Below are 14 crystals of space group P6_3/mmc that contain carbon. Their lattice parameter a and c/a ratio come from calculations with PBEsol, run in the unnamed plane-wave code. The mean atomic mass is not a calculated result. It follows directly from the formula of each crystal.

| crystal | a (Å) | mean atomic mass (u) | c/a |
|---|---|---|---|
| Ti3SiC2 | 3.042 | 32.6 | 5.777 |
| Nb2GaC | 3.118 | 66.9 | 4.324 |
| Zr2TlC | 3.345 | 99.7 | 4.456 |
| Ti2AlC | 3.037 | 33.7 | 4.490 |
| AlCr2C | 2.812 | 35.7 | 4.481 |
| Ti2GeC | 3.053 | 45.1 | 4.221 |
| V2AsC | 3.070 | 47.2 | 3.680 |
| Al3BC | 3.485 | 20.8 | 3.300 |
| V2AlC | 2.878 | 35.2 | 4.526 |
| Nb2InC | 3.159 | 78.2 | 4.537 |
| Ti2CdC | 3.062 | 55.0 | 4.678 |
| Ti3GeC2 | 3.065 | 40.0 | 5.775 |
| Cr2GaC | 2.832 | 46.4 | 4.373 |
| Nb4AlC3 | 3.121 | 54.3 | 7.733 |

Of all the crystals here, Nb4AlC3 has the largest c/a ratio, with 7.733. The smallest c/a ratio is found for Al3BC, with 3.300. The c/a ratio does not follow the lattice parameter a in any obvious way. Neither one rises or falls with the other across the table. A useful pair is Nb2GaC and Nb4AlC3. Their lattice parameter a is almost equal (3.118 Å and 3.121 Å), but the c/a ratio is 4.324 for Nb2GaC and 7.733 for Nb4AlC3. Averaged over the 3 crystals that contain niobium, the c/a ratio is 5.531. Averaged over all other crystals, it is 4.523.